### Volume per atom and bulk modulus for a set of crystals of space group Pmmm

Listed below are the volume per atom and bulk modulus of 19 crystals of space group Pmmm, as calculated in the unnamed code with PBE.

```
crystal     volume per atom (Å³)  bulk modulus (GPa)
Ti2TaNbRu4                15.270               228.2
ZrHfGe2O8                 11.538               191.7
ZrHfSn2O8                 12.797               185.7
Ti2NbRu4W                 15.019               240.3
Zr2TiNbSi4                16.685               128.4
HfSiGe2O8                 10.238               209.3
TiIr2RuO8                 10.803               251.5
Ti2NbRu4Mo                14.995               234.2
Cd3Ni3Au2                 16.031               117.9
Zn2NiPt                   13.411               159.0
TaInB4                    10.295               197.1
Sn3Pb3Te5S                32.905                41.2
TaAlB4                     8.851               243.5
VCoSi2                    11.812               188.3
Li2MgAg                   18.071                31.4
TaZnB4                     9.145               237.3
Ti4Al3Ga                  16.104               114.8
BaSrGa4                   27.959                38.7
Zn2NiPd                   13.282               143.7
```

The highest bulk modulus in the table belongs to TiIr2RuO8, at 251.5 GPa, while the lowest is that of Li2MgAg, at 31.4 GPa. On the whole, the bulk modulus is lower where the volume per atom is larger. Compared with ZrHfGe2O8, Ti2NbRu4W has the larger volume per atom (15.019 Å³ against 11.538 Å³) and nevertheless the higher bulk modulus (240.3 GPa against 191.7 GPa), contrary to the tendency. Averaged over the 4 crystals that contain ruthenium, the bulk modulus is 238.6 GPa. For the others, the mean is 148.5 GPa.